Crystals that contain oxygen: calculated density and volume per atom

We report the density and volume per atom of 9 crystals that contain oxygen, calculated at the PBE level with VASP.

\begin{tabular}{lrrr}
\hline
crystal & structure & density (g/cm³) & volume per atom (Å³) \\
\hline
SiO3 & ReO3 type & 3.0 & 10.5 \\
AlO2 & P-4n2 & 3.0 & 11.0 \\
FeO & wurtzite & 5.0 & 11.9 \\
ScTi2O2 & P-3m1 & 4.8 & 12.0 \\
Mg3O2 & R-3m & 2.9 & 12.0 \\
Hf3TiO3 & R-3m & 11.8 & 12.7 \\
Cu6O & Fm-3m & 6.3 & 14.9 \\
GdO & P1 & 7.3 & 19.7 \\
HfPb4O & P6/mmm & 11.3 & 25.2 \\
\hline
\end{tabular}

As a general tendency, the volume per atom is larger in crystals whose density is higher. The trend does not hold for Hf3TiO3 and GdO. Although Hf3TiO3 has the higher density (11.8 g/cm³ versus 7.3 g/cm³), its volume per atom of 12.7 Å³ is smaller than the 19.7 Å³ of GdO.

Dividing the mean atomic mass by the volume per atom gives the density. For mass in u and volume in Å³, a factor of 1.6605 converts the result to g/cm³. In this set, the density spans 2.9 g/cm³ (Mg3O2) to 11.8 g/cm³ (Hf3TiO3).